Listed here are 10 crystals of the WC type together with their density of states near the Fermi level, shear modulus and lattice parameter c, each calculated with PBE in VASP 6.6.1.

```
crystal  DOS within 0.2 eV of the Fermi level (states/eV per atom)  shear modulus (GPa)   c (Å)
NbN                                                           0.11                214.3  2.8810
NbP                                                           0.27                113.5  3.3374
CdAg                                                          0.32                 21.5  4.7893
CdAu                                                          0.32                 16.9  4.5934
MgCd                                                          0.33                 14.6  4.7806
WP                                                            0.40                142.3  3.2122
MoP                                                           0.41                135.8  3.1945
WN                                                            0.53                164.4  2.9144
MoN                                                           0.56                170.3  2.8518
ZrN                                                           0.77                115.7  2.9195
```

The highest shear modulus in the table belongs to NbN, at 214.3 GPa. The lowest belongs to MgCd, at 14.6 GPa. Crystals with a higher shear modulus tend to have a smaller lattice parameter c.

The tendency does not hold for WP and ZrN. Although the shear modulus of WP is higher (142.3 GPa, compared with 115.7 GPa), its lattice parameter c of 3.2122 Å is larger than the 2.9195 Å of ZrN. Averaged over the 3 crystals that contain cadmium, the shear modulus is 17.7 GPa. For the others the average is 150.9 GPa.